For 7 crystals of the CsCl type, the product of resistivity and mean free path, lattice parameter a and Debye temperature were calculated at the LDA level using VASP. The results are collected in the following table.

| crystal | resistivity × mean free path (×10⁻¹⁶ Ω m²) | a (Å) | elastic Debye temperature (K) |
|---|---|---|---|
| TaNb | 3.9 | 3.26 | 254.49 |
| ScCd | 11.0 | 3.44 | 295.94 |
| AlPd | 7.9 | 3.02 | 375.40 |
| MgRh | 7.6 | 3.05 | 413.21 |
| AlRh | 16.6 | 2.95 | 498.21 |
| TiRu | 13.5 | 3.02 | 503.13 |
| AlCo | 16.1 | 2.80 | 648.30 |

The Debye temperature is highest for AlCo and lowest for TaNb, at 648.30 K and 254.49 K respectively. The lattice parameter a and the Debye temperature tend to run in opposite directions: where the lattice parameter a is larger, the Debye temperature is usually lower.

The trend does not hold for every pair. ScCd has the larger lattice parameter a (3.44 Å against 3.26 Å), yet its Debye temperature is higher than that of TaNb (295.94 K against 254.49 K). The 3 crystals that contain aluminium have a mean Debye temperature of 507.30 K. The others have a mean of 366.69 K.